# Films that contain oxygen: calculated surface energy and electron affinity

Using the unnamed code with r2SCAN+D3(BJ)-ATM, I obtained surface energy and electron affinity for 19 films that contain oxygen. These are listed in the table.

```
crystal	crystal structure	film	surface energy (J/m²)	electron affinity (eV)
In2O3(010)	Pbcn	11.0 Å	1.7	5.8
SiGeO4(010)	P2_1/c	6.6 Å	1.4	5.1
TiO2(101)	I4_1/amd	3.5 Å	0.7	4.7
Ta2O5(010)	Cmmm	13.0 Å	0.9	4.5
LaBiO4(001)	C2/c	4.1 Å	0.8	4.4
MoO2(311)	fluorite	8.9 Å	2.3	4.1
Li2TaNbO6(11-20)	R-3	7.7 Å	1.5	4.0
Sc2TaNbO8(010)	Cmmm	6.9 Å	0.6	3.8
TaNbO5(010)	P2_1/m	7.7 Å	0.9	3.8
SiO2(001)	P4_2/mnm	5.4 Å	1.2	3.1
Mg3Cd2O5(010)	Immm	8.9 Å	1.0	3.0
Sc6TeO12(10-11)	R-3	11.8 Å	1.7	2.9
TaAlO4(001)	C2/m	18.4 Å	1.1	2.8
LaTaO4(010)	P2/c	17.0 Å	0.8	2.6
ThSiO4(110)	I4_1/amd	10.1 Å	1.4	2.5
SrHfO3(100)	Pnma	8.7 Å	1.6	1.9
Li2MgZrO4(100)	I-4m2	6.3 Å	1.2	1.9
La2O3(0001)	P-3m1	18.6 Å	0.9	1.4
Li2O(311)	antifluorite	18.0 Å	1.9	1.2
```

The largest value of surface energy in this set, 2.3 J/m², is that of MoO2(311). The smallest, 0.6 J/m², is that of Sc2TaNbO8(010). Within this set, the surface energy does not follow the electron affinity in any recognizable manner. I separated the 3 crystals that contain lanthanum from the rest. Their mean surface energy is 0.8 J/m², that of the rest 1.3 J/m².